We look at 14 crystals that contain potassium in this table. The density and mean nearest-neighbour distance were calculated with PET-MAD-S 1.6, using UPET. The column for mean atomic mass needs no calculation. The formula gives it directly.

| crystal | structure | density (g/cm³) | mean nearest-neighbour distance (Å) | mean atomic mass (u) |
|---|---|---|---|---|
| KBa | CsCl type | 2.2 | 4.4477 | 88.21 |
| KI | rock salt | 3.1 | 3.5384 | 83.00 |
| K4HgAsP | R3m | 3.0 | 2.9392 | 66.13 |
| KBr | rock salt | 2.7 | 3.3059 | 59.50 |
| K6Br4O | R-3c | 2.6 | 2.8635 | 51.84 |
| KNa2Sb | Heusler | 3.0 | 3.3294 | 51.71 |
| CsK2NaCl4 | Amm2 | 2.4 | 3.0078 | 46.99 |
| K4TaAlCl12 | R-3m | 2.6 | 2.5254 | 43.87 |
| KLiSe | P4/nmm | 2.8 | 2.8707 | 41.67 |
| RbK3Cl2F2 | Pm | 2.3 | 2.7231 | 38.96 |
| KLaTi2O6 | Fm-3m | 5.2 | 2.1090 | 36.97 |
| K2Be2AsP | P-6m2 | 2.6 | 2.5870 | 33.69 |
| KAsF6 | R-3 | 3.5 | 1.8799 | 28.50 |
| K3ZnH5 | I4/mcm | 2.0 | 2.1379 | 20.86 |

KLaTi2O6 has the highest density in the table, at 5.2 g/cm³. K3ZnH5 has the lowest density, at 2.0 g/cm³. Sort the crystals by the density, and the mean nearest-neighbour distance shows no clear pattern.